**Calculated surface energy, work function and mean nearest-neighbour distance for films that contain zinc**

The table lists 10 films that contain zinc with their surface energy, work function and mean nearest-neighbour distance, calculated with r2SCAN in the unnamed plane-wave code.

| crystal | crystal structure | film | surface energy (J/m²) | work function (eV) | mean nearest-neighbour distance (Å) |
|---|---|---|---|---|---|
| MgZnO2(100) | Cmmm | 15.5 Å | 3.19 | 6.0 | 1.92 |
| MgZn4O5(100) | C2/m | 8.7 Å | 2.25 | 4.9 | 1.98 |
| ZnCd3O4(010) | C2/m | 8.2 Å | 1.46 | 4.9 | 2.14 |
| ZnNiSe2(11-20) | R-3m | 5.4 Å | 0.69 | 4.8 | 2.43 |
| ZnCu(11-20) | R-3m | 3.9 Å | 1.47 | 4.0 | 2.50 |
| Zn5Au(10-10) | P-62m | 12.4 Å | 1.00 | 3.9 | 2.62 |
| ZnGaAu(10-10) | P-62m | 18.8 Å | 0.92 | 4.7 | 2.64 |
| Na6ZnSn2(010) | C2/m | 8.2 Å | 0.47 | 3.2 | 2.90 |
| Y2ZnPt(110) | P4/mmm | 7.5 Å | 1.18 | 3.4 | 2.96 |
| Th3LaZn2(110) | Fmm2 | 7.3 Å | 1.14 | 3.1 | 2.99 |

The work function ranges from 3.1 eV for Th3LaZn2(110) to 6.0 eV for MgZnO2(100). A larger mean nearest-neighbour distance tends to go with a smaller work function in this table. For ZnGaAu(10-10) and ZnCu(11-20), the mean nearest-neighbour distance is 2.64 Å and 2.50 Å, and the work function is 4.7 eV and 4.0 eV. Here the crystal with the larger mean nearest-neighbour distance has the larger work function, against the tendency.